Computed band gap and mean nearest-neighbour distance across crystals that contain arsenic

Below are 13 crystals that contain arsenic with their band gap and mean nearest-neighbour distance, as calculated in VASP 6.6.1 with PBEsol. The mean atomic mass column is taken from the formula rather than from the calculations.

| crystal | structure | band gap (eV) | mean nearest-neighbour distance (Å) | mean atomic mass (u) |
|---|---|---|---|---|
| FeAsCl | Pmn2_1 | 0.34 | 2.2502 | 55.4 |
| CuPd2AsP | Pmm2 | 0.00 | 2.3640 | 76.5 |
| Al2Ga3As2P3 | Imm2 | 1.34 | 2.3855 | 50.6 |
| Al8SbAs3P4 | R3m | 0.72 | 2.4060 | 42.9 |
| Ga5In3As8 | Pm | 0.00 | 2.4843 | 80.8 |
| Mg4AsBrCl4 | Amm2 | 2.32 | 2.5061 | 39.4 |
| AlIn4As2P3 | R3m | 0.35 | 2.5215 | 72.9 |
| GaIn3BiAs3 | Amm2 | 0.00 | 2.6267 | 106.0 |
| Ca4BiAsO | Cmcm | 0.88 | 2.6355 | 65.7 |
| GaIn3Sb3As | Cm | 0.00 | 2.6490 | 106.8 |
| CdPbAs2 | I-42d | 0.00 | 2.6567 | 117.4 |
| SbAs | P2_1/m | 0.00 | 2.6596 | 98.3 |
| Li9Sb2As | Immm | 0.76 | 2.6797 | 31.7 |

- The 4 crystals that contain indium have a mean band gap of 0.09 eV, the others one of 0.71 eV.
- There is a rough trend that the band gap is smaller where the mean atomic mass is higher.
- Al2Ga3As2P3 and Li9Sb2As do not follow this. The mean atomic mass of Al2Ga3As2P3 is higher (50.6 u versus 31.7 u), but its band gap of 1.34 eV is larger than the 0.76 eV of Li9Sb2As.
- Likewise, Ca4BiAsO has the higher mean atomic mass when set against Al8SbAs3P4 (65.7 u and 42.9 u), yet its band gap is larger, with 0.88 eV for Ca4BiAsO and 0.72 eV for Al8SbAs3P4.